For 18 crystals that contain oxygen, the mean nearest-neighbour distance and maximum zone-centre phonon frequency without LO shift come from calculations with PET-OMAD-S in UPET. The table collects them.

| crystal | mean nearest-neighbour distance (Å) | max. phonon at Γ, no LO shift (cm⁻¹) |
|---|---|---|
| Ca2CuO3 (Immm) | 2.035 | 650.24 |
| Mg2VInO6 (Cc) | 1.899 | 821.01 |
| TiO2 (C222_1) | 1.804 | 995.54 |
| HfWO4 (Cmmm) | 2.022 | 721.31 |
| Co2Sb2SO (Pm) | 2.197 | 401.03 |
| K2W3O9 (P-3m1) | 2.049 | 837.18 |
| MgZnSi2O6 (R3) | 1.818 | 769.61 |
| MoTe2O9 (Cmmm) | 1.926 | 849.16 |
| Ta3VO10 (Pm) | 1.854 | 932.23 |
| LiO (P4_2/mmc) | 1.896 | 627.19 |
| Ag2Ge2O3 (R-3m) | 2.087 | 662.82 |
| Cu2O (Pn-3m) | 1.829 | 651.51 |
| SiO2 (R32) | 1.623 | 1123.73 |
| MgCdW2O6 (Pmn2_1) | 2.017 | 718.78 |
| YAsO4 (I4_1/amd) | 1.817 | 850.94 |
| K2O (rutile) | 2.636 | 268.65 |
| ReMoO6 (P6/mmm) | 1.875 | 964.91 |
| Ga2O3 (C2/m) | 1.868 | 726.42 |

In general, a higher maximum zone-centre phonon frequency without LO shift goes with a smaller mean nearest-neighbour distance. K2W3O9 and Cu2O go against this. K2W3O9 has a higher maximum zone-centre phonon frequency without LO shift (837.18 cm⁻¹ against 651.51 cm⁻¹), yet its mean nearest-neighbour distance is larger (2.049 Å against 1.829 Å). HfWO4 and LiO form one more exception. The maximum zone-centre phonon frequency without LO shift is higher for HfWO4 (721.31 cm⁻¹) than for LiO (627.19 cm⁻¹). The mean nearest-neighbour distance, however, is larger for HfWO4. It is 2.022 Å, compared with 1.896 Å for LiO. The mean nearest-neighbour distance is largest for K2O (2.636 Å) and smallest for SiO2 (1.623 Å).